Crystals that contain cadmium: maximum zone-centre phonon frequency without LO shift, minimum optical phonon frequency and density

For 17 crystals that contain cadmium, the table gives the maximum zone-centre phonon frequency without LO shift, minimum optical phonon frequency and density as calculated with PET-OMAD-S in UPET.

| crystal | structure | max. phonon at Γ, no LO shift (cm⁻¹) | min. optical phonon at Γ (cm⁻¹) | density (g/cm³) |
|---|---|---|---|---|
| CdSnTe2 | P4/mmm | 112 | 28.5 | 7.030 |
| Cd2TeSe | R-3m | 135 | 33.5 | 7.277 |
| CdSe | NiAs type | 159 | 63.1 | 7.014 |
| CdSnSb2 | R3m | 186 | 30.9 | 5.752 |
| Zn2Cd2TeSe3 | Pm | 207 | 32.3 | 5.622 |
| Zn3CdTe2Se2 | Pm | 211 | 37.6 | 5.638 |
| Cd6Hg2Se5S3 | R3m | 234 | -79.5 | 7.573 |
| Cd5Se4S | R3m | 272 | 23.5 | 5.508 |
| MgCd2Te2S | I-4m2 | 280 | 35.5 | 4.871 |
| MgCd2Se3 | I-4m2 | 282 | 39.0 | 4.897 |
| LiGaCdPt | F-43m | 333 | 123.2 | 10.330 |
| Zn4CdS5 | R3m | 348 | 37.6 | 4.379 |
| CdGeP2 | I-42d | 373 | 57.8 | 4.635 |
| BeCdTeSe | P3m1 | 454 | 45.6 | 5.461 |
| Ca3CdO4 | Cmmm | 457 | 105.3 | 4.615 |
| BeCdSi2As4 | I-4 | 489 | 71.1 | 4.679 |
| BeCd2TeSe2 | P3m1 | 506 | 31.2 | 5.520 |

Crystals with a higher maximum zone-centre phonon frequency without LO shift mostly have a lower density. An exception: LiGaCdPt, with a higher maximum zone-centre phonon frequency without LO shift than Zn2Cd2TeSe3 (333 cm⁻¹ against 207 cm⁻¹), has a density of 10.330 g/cm³, which is higher than the 5.622 g/cm³ of Zn2Cd2TeSe3. In the table, BeCd2TeSe2 has the highest maximum zone-centre phonon frequency without LO shift, at 506 cm⁻¹, and CdSnTe2 has the lowest maximum zone-centre phonon frequency without LO shift, at 112 cm⁻¹. The 3 crystals that contain beryllium have a mean maximum zone-centre phonon frequency without LO shift of 483 cm⁻¹. The others have a mean of 256 cm⁻¹. A negative entry in the phonon table denotes an imaginary frequency. Its presence shows that the structure is not stable in this form. The calculations leave open whether each of these crystals can be made. Some have so far only been described on paper.